Table of change in volume per atom and distance to the site's neighbours for strontium-doped crystals

For 9 strontium-doped crystals, the change in volume per atom and distance to the site's neighbours were calculated with PET-MAD-S 1.6. The program used was UPET. The table below shows the results.

\begin{tabular}{lrrrr}
\hline
crystal & crystal structure & defect & change in volume (\%) & mean distance to neighbours (Å) \\
\hline
NaLi3S2 & Fd-3m & Sr-doped, cell of 24 atoms & 5.184 & 3.087 \\
KYF4 & R-3m & Sr-doped, cell of 24 atoms & -2.724 & 2.485 \\
LaTi2O6 & I-42m & Sr-doped, cell of 36 atoms & 0.450 & 2.784 \\
Ca2LiMg & Heusler & Sr-doped, cell of 32 atoms & 1.108 & 3.523 \\
LaAlTe3 & I-4m2 & Sr-doped, cell of 25 atoms & 0.176 & 3.235 \\
MoN & P6\_3/mmc & Sr-doped, cell of 32 atoms & 3.548 & 2.399 \\
MoP & WC type & Sr-doped, cell of 36 atoms & 3.453 & 2.654 \\
CaNi2 & cubic Laves & Sr-doped, cell of 24 atoms & 1.276 & 3.027 \\
CaB6 & Pm-3m & Sr-doped, cell of 28 atoms & 1.080 & 3.051 \\
\hline
\end{tabular}

For these crystals, the distance to the site's neighbours and the change in volume per atom are not related in any obvious way. Of all crystals in the table, Sr-doped NaLi3S2 has the largest change in volume per atom and Sr-doped KYF4 the smallest.